# Calculated mean nearest-neighbour distance, density of states near the Fermi level, surface energy and work function of films that contain lanthanum

For 14 films that contain lanthanum we compute the mean nearest-neighbour distance, density of states near the Fermi level, surface energy and work function with PBEsol in Quantum ESPRESSO. The table gives the values.

```
crystal         crystal structure    film  mean nearest-neighbour distance (Å)  DOS within 0.2 eV of the Fermi level (states/eV per atom)  surface energy (J/m²)  work function (eV)
LaNiPtSi2(100)               I4mm   4.2 Å                                 2.47                                                        1.0                    1.6                4.13
LaNi2As2(100)              P4/nmm   8.4 Å                                 2.45                                                        0.7                    1.2                4.04
LaNi2SiGe(110)               I4mm   4.1 Å                                 2.37                                                        0.8                    1.5                3.85
LaNiSi2(001)                 Cmcm   4.1 Å                                 2.47                                                        0.8                    1.5                3.71
LaBi(001)               rock salt   9.8 Å                                 3.23                                                        0.1                    0.5                3.64
LaAu2(10-11)               P6/mmm  13.5 Å                                 2.85                                                        0.8                    0.8                3.36
LaMg2Ni(001)                 Cmcm   8.2 Å                                 2.72                                                        0.7                    1.0                3.25
LaAl4Co(001)                 Pmma  13.8 Å                                 2.54                                                        0.4                    1.3                3.20
KLaNb2O6(100)               I-42m   5.6 Å                                 2.03                                                        0.5                    1.2                2.99
LaInPt(10-10)               P-62m  19.8 Å                                 2.89                                                        0.8                    1.2                2.95
LaY(11-20)                WC type   5.4 Å                                 3.41                                                        2.0                    1.0                2.90
LaAu(010)                    Cmcm  22.7 Å                                 3.10                                                        0.9                    0.8                2.78
SrLa(11-20)               WC type   9.6 Å                                 3.60                                                        1.8                    0.6                2.65
La2AuPt(010)                 Amm2   3.9 Å                                 2.85                                                        1.0                    1.0                2.57
```

Crystals with a larger mean nearest-neighbour distance mostly have a lower surface energy. A comparison of LaNiPtSi2(100) and KLaNb2O6(100) runs against this tendency. LaNiPtSi2(100) has the larger mean nearest-neighbour distance of the two (2.47 Å against 2.03 Å), while its surface energy (1.6 J/m²) is higher than that of KLaNb2O6(100) (1.2 J/m²). SrLa(11-20) gives the largest mean nearest-neighbour distance, 3.60 Å. At the other end, KLaNb2O6(100) gives 2.03 Å.